# Comparing films with (110) faces by surface energy and band gap

Below you will find 10 films with (110) faces. Their surface energy and band gap were calculated with PBEsol, and Quantum ESPRESSO 7.5 was the program used.

```
crystal          crystal structure    film  surface energy (J/m²)  band gap (eV)
Sc2InN3(110)                I4/mmm   9.1 Å                  1.120            1.2
TiMoN(110)                  I4_1md   5.9 Å                  2.964            0.0
Sc2AlGaN4(110)              P4/mmm  10.8 Å                  1.076            0.4
TiTaSi2Ge2(110)               F222   6.3 Å                  1.971            0.0
V2MnFe(110)                 P4/mmm   4.0 Å                  2.934            0.0
NiSiGe(110)           half-Heusler   7.8 Å                  1.100            0.0
In2Pt(110)            antifluorite   4.5 Å                  0.990            0.0
Cs2SiF6(110)                 Fm-3m   6.3 Å                  0.152            6.5
InP(110)               zinc blende  18.7 Å                  0.691            0.9
InCuSe2(110)                 I-42d   6.1 Å                  0.392            0.6
```

As a general pattern, the band gap tends to be smaller where the surface energy is higher. Some crystals may not follow it. Exceptions do occur, such as Sc2InN3(110) compared with In2Pt(110). With 1.120 J/m² against 0.990 J/m², Sc2InN3(110) has the higher surface energy, but its band gap (1.2 eV) is larger than that of In2Pt(110) (0.0 eV). Splitting the table into two groups helps. Those that contain silicon, 3 crystals in all, average 2.2 eV in band gap, compared with 0.4 eV for the rest.